**The band gap, static permittivity, heat capacity at 300 K and elastic constant C44 of crystals that contain oxygen as calculated**

Listed here are the band gap, static permittivity, heat capacity at 300 K and elastic constant C44 of 10 crystals that contain oxygen, each value calculated with PBEsol in VASP 6.6.1.

```
crystal,structure,band gap (eV),static relative permittivity,isobaric heat capacity at 300 K (J/(K·mol of atoms)),C44 (GPa)
AlInO3,P6_3/mmc,2.265,10.3,18.3,115
ScPO4,I4_1/amd,4.682,11.4,16.4,99
AlGa3O6,R3,3.295,13.8,18.3,91
AlBiO3,R3c,2.790,52.8,19.3,72
MgO,wurtzite,3.368,6.0,18.3,62
CaMgGe2O6,R-3,3.973,9.2,18.5,34
BaMoO4,I4_1/a,4.019,10.1,19.7,28
KSbO3,R-3,2.800,7.5,19.7,24
RbTcO4,I4_1/a,3.573,5.5,20.4,11
Rb2O,antifluorite,1.468,10.0,25.7,4
```

- I find that a higher heat capacity at 300 K usually goes with a lower elastic constant C44 here.
- I note AlInO3 and ScPO4 as one departure from the rule. The heat capacity at 300 K of AlInO3 (18.3 J/(K·mol of atoms)) is higher than that of ScPO4 (16.4 J/(K·mol of atoms)), and still its elastic constant C44, 115 GPa, is higher than 99 GPa.
- A mean elastic constant C44 of 93 GPa is found for the 3 crystals that contain aluminium, against 37 GPa for the remaining ones.